**Crystals of space group Pm-3m that contain bismuth and their calculated bulk modulus, Young's modulus and Poisson's ratio**

I ran MACE-MPA-0 calculations in MACE for 7 crystals of space group Pm-3m that contain bismuth, and the table gives the resulting bulk modulus, Young's modulus and Poisson's ratio.

```
crystal    bulk modulus (GPa)  Young's modulus (GPa)  Poisson's ratio
Y4BiSb3                 56.58                   85.3             0.25
Li12Bi3Sb               28.38                   54.7             0.18
Li12BiSb3               32.00                   63.6             0.17
Ca3BiN                  51.49                   94.2             0.20
Y4Bi3Sb                 53.39                   79.4             0.25
Bi                      41.23                   38.4             0.34
Sc3BBi                  65.20                  119.6             0.19
```

There is a general tendency for the Young's modulus to be higher in crystals whose bulk modulus is higher, with some departures. Compare Y4BiSb3 with Ca3BiN. The bulk modulus is 56.58 GPa for Y4BiSb3 and 51.49 GPa for Ca3BiN, so it is higher for Y4BiSb3, yet the Young's modulus of Y4BiSb3, 85.3 GPa, is lower than the 94.2 GPa of Ca3BiN. Bi shows the lowest Young's modulus (38.4 GPa), and Sc3BBi the highest (119.6 GPa).